We calculated the mean nearest-neighbour distance and band gap of 16 films that contain bismuth with PBE, using GPAW. The results are shown in the table below.

| crystal | crystal structure | film | mean nearest-neighbour distance (Å) | band gap (eV) |
|---|---|---|---|---|
| BiVO4(110) | I4_1/amd | 7.8 Å | 1.8311 | 2.158 |
| Bi2SeO2(101) | I4/mmm | 7.5 Å | 2.3211 | 1.701 |
| Bi2TeO2(101) | I4/mmm | 3.8 Å | 2.3264 | 0.937 |
| CuBiTeO(100) | P4/nmm | 8.1 Å | 2.3508 | 0.155 |
| BiS2(001) | C2/m | 4.4 Å | 2.4044 | 1.464 |
| Li2ScBiS4(010) | C2/m | 7.6 Å | 2.4341 | 2.414 |
| AlGa3Bi2As2(010) | Cm | 8.6 Å | 2.5588 | 0.759 |
| BiSbSe3(100) | Pnma | 11.6 Å | 2.7181 | 0.959 |
| Mn2BiSb(11-20) | P-6m2 | 8.4 Å | 2.7378 | 0.000 |
| NaBiTeSe(11-20) | R3m | 4.4 Å | 2.7783 | 1.712 |
| Li3YBi2(10-10) | P-3m1 | 16.1 Å | 2.8567 | 0.000 |
| Sr3Ca6BiSb2P3(110) | – | 9 Å, Sb at the surface | 2.9197 | 0.336 |
| TlBiSeS(100) | C2/m | 22.6 Å | 2.9466 | 0.629 |
| AuBi2(111) | – | 8 Å, Bi at the surface | 3.0375 | 0.000 |
| InBi(100) | P4/nmm | 7.4 Å | 3.2362 | 0.000 |
| In3Bi2(0001) | – | 14 Å, Bi at the surface | 3.3526 | 0.000 |

In this table, a larger band gap mostly comes with a smaller mean nearest-neighbour distance. We should read this as a tendency, since not every pair of crystals follows it. One exception is given by NaBiTeSe(11-20) and CuBiTeO(100), with values of band gap of 1.712 eV and 0.155 eV and values of mean nearest-neighbour distance of 2.7783 Å and 2.3508 Å. Here the crystal with the larger band gap, NaBiTeSe(11-20), has the larger mean nearest-neighbour distance. The crystal with the largest mean nearest-neighbour distance is In3Bi2(0001) (3.3526 Å), and the one with the smallest mean nearest-neighbour distance is BiVO4(110) (1.8311 Å).